## Calculated maximum zone-centre phonon frequency without LO shift and effective hole mass of crystals that contain niobium

The table lists the maximum zone-centre phonon frequency without LO shift and effective hole mass of 10 crystals that contain niobium, calculated with r2SCAN in the unnamed plane-wave code.

\begin{tabular}{lrrr}
\hline
crystal & structure & max. phonon at Γ, no LO shift (cm⁻¹) & hole mass (mₑ) \\
\hline
NbAu3Se4 & P-43m & 265 & 0.431 \\
LaNbSe4 & I4\_1/a & 303 & 0.945 \\
Nb2S5 & C2/c & 464 & 0.577 \\
NbBiO4 & P-4m2 & 591 & 0.742 \\
YNbO4 & P-4m2 & 659 & 1.411 \\
TaNbIn2O8 & P2 & 815 & 1.996 \\
LiNbO3 & R3c & 889 & 1.922 \\
Y3NbO7 & Pnma & 900 & 2.946 \\
NbAsO4 & P-1 & 928 & 1.985 \\
TaNbV2O10 & Pm & 995 & 2.392 \\
\hline
\end{tabular}

The effective hole mass mostly rises with the maximum zone-centre phonon frequency without LO shift: a higher maximum zone-centre phonon frequency without LO shift tends to come with a larger effective hole mass. Compare Nb2S5 and LaNbSe4: the maximum zone-centre phonon frequency without LO shift is 464 cm⁻¹ against 303 cm⁻¹, so higher for Nb2S5, but the effective hole mass of Nb2S5, 0.577 mₑ, is smaller than the 0.945 mₑ of LaNbSe4. The highest maximum zone-centre phonon frequency without LO shift belongs to TaNbV2O10 (995 cm⁻¹), the lowest to NbAu3Se4 (265 cm⁻¹).